# Crystals that contain selenium: mean nearest-neighbour distance and Debye temperature

The values below are calculated, not measured. They give the mean nearest-neighbour distance and Debye temperature of 7 crystals that contain selenium, from PET-OMAD-S runs in UPET.

| crystal | structure | mean nearest-neighbour distance (Å) | elastic Debye temperature (K) |
|---|---|---|---|
| Zn3CdTe3Se | R3m | 2.5618 | 209.28 |
| Pb5SeS4 | Immm | 2.9483 | 197.06 |
| Ga3InTl4Se8 | P-42m | 2.6567 | 159.30 |
| MgCdTeSe | P4/mmm | 2.8864 | 254.54 |
| Mg8Te3Se4S | R-3m | 2.7676 | 342.86 |
| CsYSe2 | R-3m | 3.0317 | 226.16 |
| Zn5CdTe3Se3 | Cm | 2.5061 | 226.92 |

The Debye temperature ranges from 159.30 K for Ga3InTl4Se8 to 342.86 K for Mg8Te3Se4S. Knowing the Debye temperature of a crystal here does not tell us much about its mean nearest-neighbour distance.